## A table of band gaps for crystals of four elements

Below are the band gaps of 10 crystals of four elements. They come from TASK calculations in GPAW 26.7.0. Structural relaxation was done separately, with r2SCAN. The mean atomic mass follows directly from the composition. It is not computed.

| crystal | structure | mean atomic mass (u) | band gap (eV) |
|---|---|---|---|
| MgAg2SnTe4 | I-42m | 108.64 | 0.8 |
| GaAgHg2S4 | I-42m | 88.38 | 1.2 |
| Be2GeSnAs4 | I-4 | 63.63 | 1.3 |
| AlGa2InAs4 | P-4m2 | 72.62 | 1.5 |
| Ca2Mg4Bi3As | P3m1 | 87.92 | 1.8 |
| SrCaSn2O6 | Fm-3m | 46.11 | 3.2 |
| MgCdSeS | Pmm2 | 61.94 | 3.3 |
| Zn2BeSe2S | Imm2 | 54.96 | 3.6 |
| LiGaSiSe4 | I-4 | 60.09 | 3.7 |
| Ba3TiSn2O9 | P-3m1 | 56.08 | 3.8 |

Ba3TiSn2O9 has the largest band gap, 3.8 eV. MgAg2SnTe4 has the smallest band gap, 0.8 eV. Mean atomic mass and band gap mostly run in opposite directions. A higher mean atomic mass usually comes with a smaller band gap. Compare LiGaSiSe4 with SrCaSn2O6. The mean atomic mass of LiGaSiSe4 is higher, at 60.09 u against 46.11 u. But its band gap is larger, at 3.7 eV against 3.2 eV. On average, the band gap is 3.5 eV for the 3 crystals that contain selenium. For the rest, it is 1.9 eV.